**Results for crystals of two elements: density and mean nearest-neighbour distance**

Listed below are the density and mean nearest-neighbour distance of 11 crystals of two elements, as calculated with non-SCC DFTB in DFTB+.

```
crystal	structure	density (g/cm³)	mean nearest-neighbour distance (Å)
SiC	zinc blende	3.2	1.8984
SiC	wurtzite	3.2	1.8978
SiC	P4_2/mnm	3.0	1.8725
Si3N4	P31c	3.2	1.7320
SiO2	I-42d	2.4	1.5957
SiO2	P4_12_12	2.5	1.5951
SiO2	P3_121	2.7	1.5930
SiO2	Cmce	2.0	1.5828
SiO2	I4/mmm	2.0	1.5825
SiO2	P6_522	1.9	1.5816
SiO2	Fd-3m	2.1	1.5807
```

In most cases, the crystal with the larger mean nearest-neighbour distance also has the higher density. An exception: SiO2 (I-42d) has a mean nearest-neighbour distance of 1.5957 Å and SiO2 (P3_121) one of 1.5930 Å, so the mean nearest-neighbour distance of SiO2 (I-42d) is larger. Even so, the density of SiO2 (I-42d) (2.4 g/cm³) is lower than that of SiO2 (P3_121) (2.7 g/cm³). SiO2 (P3_121) has a mean nearest-neighbour distance of 1.5930 Å and SiO2 (I4/mmm) one of 1.5825 Å, nearly the same. The density, however, comes out as 2.7 g/cm³ for SiO2 (P3_121) and 2.0 g/cm³ for SiO2 (I4/mmm).